This table contains calculated values of effective hole mass, effective electron mass, band gap and mean nearest-neighbour distance for 10 crystals of space group Amm2. The calculations used LDA and were carried out in VASP.

```
crystal      hole mass (mₑ)  electron mass (mₑ)  band gap (eV)  mean nearest-neighbour distance (Å)
Ga3InAs2P2              0.1                 0.1            0.5                                2.395
Ga4AsP3                 0.2                 0.3            1.2                                2.347
Zn4TeSe2S               0.2                 0.1            0.6                                2.381
Al4AsP3                 0.3                 0.3            1.2                                2.367
VInPb2O6                0.6                 1.2            2.1                                1.949
Na5LiS6                 0.9                 0.3            0.5                                2.444
Sr2HfPbO6               1.0                 0.3            1.1                                2.149
KNa5S6                  1.0                 0.3            0.7                                2.484
RbNa5S6                 1.2                 0.3            0.7                                2.487
Sr3ZrHfTiO9             1.3                 0.6            2.6                                2.101
```

In general, where the band gap is larger, the mean nearest-neighbour distance is smaller. Compare RbNa5S6 (band gap 0.7 eV, mean nearest-neighbour distance 2.487 Å) with Ga3InAs2P2 (band gap 0.5 eV, mean nearest-neighbour distance 2.395 Å). Here the crystal with the larger band gap has the larger mean nearest-neighbour distance.